Computed band gaps of crystals that contain indium

For 9 crystals that contain indium the band gaps were computed with r2SCAN, using VASP, and the results are listed below. Before these calculations, the structures had been relaxed with a different method, PBEsol. The mean atomic mass is listed for reference. It is fixed by the formula rather than computed.

| crystal | structure | mean atomic mass (u) | band gap (eV) |
|---|---|---|---|
| InPO4 | P3_121 | 35 | 3.818 |
| In2Fe3 | R-3m | 79 | 0.000 |
| In3SbP2 | P3m1 | 88 | 0.000 |
| YIn2N3 | P-3m1 | 60 | 1.437 |
| Ga2InBi2P | I-4m2 | 117 | 0.000 |
| InAlSb2 | P-4m2 | 96 | 1.017 |
| GaInBi2O6 | P-6m2 | 70 | 1.641 |
| Sc2AlGaInN5 | C2/m | 37 | 1.398 |
| AlInSbN | P3m1 | 69 | 0.000 |

The band gap and the mean atomic mass broadly run in opposite directions here. A larger band gap usually means a lower mean atomic mass, though not in every case. An example that does not fit is InAlSb2 against AlInSbN: 1.017 eV against 0.000 eV in band gap, but 96 u against 69 u in mean atomic mass, so the mean atomic mass of InAlSb2 is higher. GaInBi2O6 and Sc2AlGaInN5 are another exception: GaInBi2O6 has the larger band gap of the two (1.641 eV against 1.398 eV), yet its mean atomic mass is higher, at 70 u compared with 37 u for Sc2AlGaInN5.

These calculations do not show which of the crystals can be made in practice, and some are known only on paper.